I run r2SCAN+rVV10 calculations in the unnamed plane-wave code for 8 crystals of three elements, and the table shows the resulting Fermi velocity and density of states near the Fermi level. These values use structures that I first relax with PBE. The mean atomic mass is taken from the formula, not from the calculations.

| crystal | structure | mean Fermi velocity (×10⁵ m/s) | mean atomic mass (u) | DOS within 0.2 eV of the Fermi level (states/eV per atom) |
|---|---|---|---|---|
| Al2CoRh | P4/mmm | 4.845 | 54 | 0.269 |
| Co2PdPt | Pmmm | 3.822 | 105 | 0.806 |
| MnFeNi | I4mm | 4.471 | 56 | 0.559 |
| NiPtRu2 | C2/m | 3.100 | 114 | 1.421 |
| MnCo2Ni | Pmm2 | 3.005 | 58 | 0.806 |
| Fe2CoNi | Cm | 3.556 | 57 | 0.682 |
| FeCoNi | P3m1 | 3.081 | 58 | 0.950 |
| ScTaCo2 | P4/mmm | 3.278 | 86 | 0.523 |

On the whole, the Fermi velocity falls as the density of states near the Fermi level rises: where the density of states near the Fermi level is higher, the Fermi velocity tends to be lower. Compare Co2PdPt with ScTaCo2. The density of states near the Fermi level is 0.806 states/eV per atom for Co2PdPt and 0.523 states/eV per atom for ScTaCo2. The Fermi velocity is 3.822 ×10⁵ m/s and 3.278 ×10⁵ m/s. So Co2PdPt has the higher density of states near the Fermi level and yet the higher Fermi velocity. I find the same kind of exception when I compare NiPtRu2 with MnCo2Ni. With 1.421 states/eV per atom against 0.806 states/eV per atom, NiPtRu2 has the higher density of states near the Fermi level, and still its Fermi velocity is higher: 3.100 ×10⁵ m/s, where MnCo2Ni gives 3.005 ×10⁵ m/s. Of all the crystals here, Al2CoRh comes out with the highest Fermi velocity (4.845 ×10⁵ m/s), while MnCo2Ni has the lowest (3.005 ×10⁵ m/s).